Calculated band gaps across crystals that contain aluminium

Using PBEsol+D3(BJ)+SOC in GPAW, we calculated the band gaps of 8 crystals that contain aluminium, and the results are listed below. Before these calculations, the crystal structures were relaxed with PBEsol. Unlike the other columns, the mean atomic mass comes straight from the formula rather than from the calculations.

```
crystal,structure,mean atomic mass (u),band gap (eV)
AlAs,zinc blende,51.0,1.228
InAlN2,P3m1,42.5,0.914
Al4SbAs2P,Cm,51.3,0.692
AlGaIn2N4,P3m1,47.8,0.605
Al4SbAs3,P-43m,56.8,0.484
AlGaInSb3,P3m1,96.1,0.000
LaAl2,cubic Laves,64.3,0.000
AlCuAg,Imm2,66.1,0.000
```

On the whole, mean atomic mass and band gap pull in opposite directions here: where the mean atomic mass is higher, the band gap is usually smaller. Exceptions exist. Take AlAs: its mean atomic mass, 51.0 u, is higher than that of InAlN2, 42.5 u. Yet its band gap, 1.228 eV, is larger than that of InAlN2, 0.914 eV. The mean atomic mass of AlAs is 51.0 u, almost the same as the 51.3 u of Al4SbAs2P. Their band gap values are clearly apart, though, at 1.228 eV and 0.692 eV.